This section reports volume per atom and Debye temperature of 18 crystals of space group Imm2 that contain phosphorus, computed with GFN1-xTB in tblite.

| crystal | volume per atom (Å³) | elastic Debye temperature (K) |
|---|---|---|
| In5As3P2 | 27.400 | 207 |
| In5As2P3 | 27.125 | 226 |
| In3AsP2 | 27.017 | 232 |
| In5AsP4 | 26.865 | 244 |
| In5AsP3N | 24.717 | 235 |
| Al2In3P5 | 24.250 | 322 |
| Ga2InP3 | 23.390 | 342 |
| Al2InAsP2 | 23.117 | 323 |
| Al2InP3 | 22.971 | 373 |
| Al5SbP4 | 21.949 | 408 |
| Al5As4P | 21.577 | 346 |
| Al3As2P | 21.505 | 368 |
| Al5As2P3 | 21.469 | 409 |
| B5SbP4 | 12.746 | 784 |
| B3AsP2 | 12.334 | 838 |
| B7As2P3N2 | 10.546 | 889 |
| B3P2N | 9.739 | 1139 |
| B3PN2 | 7.784 | 1392 |

A higher Debye temperature mostly goes with a smaller volume per atom in this set. A counterexample is Al2InP3 against Al5As4P: its Debye temperature is higher (373 K against 346 K), but its volume per atom of 22.971 Å³ is larger than the 21.577 Å³ of Al5As4P. A further exception is Al5SbP4. Its Debye temperature is higher than that of Al3As2P (408 K against 368 K), yet its volume per atom is larger (21.949 Å³ against 21.505 Å³). Of the crystals listed, B3PN2 has the highest Debye temperature, at 1392 K, and In5As3P2 the lowest, at 207 K. A mean Debye temperature of 1008 K is found for the 5 crystals that contain boron, and one of 310 K for the rest.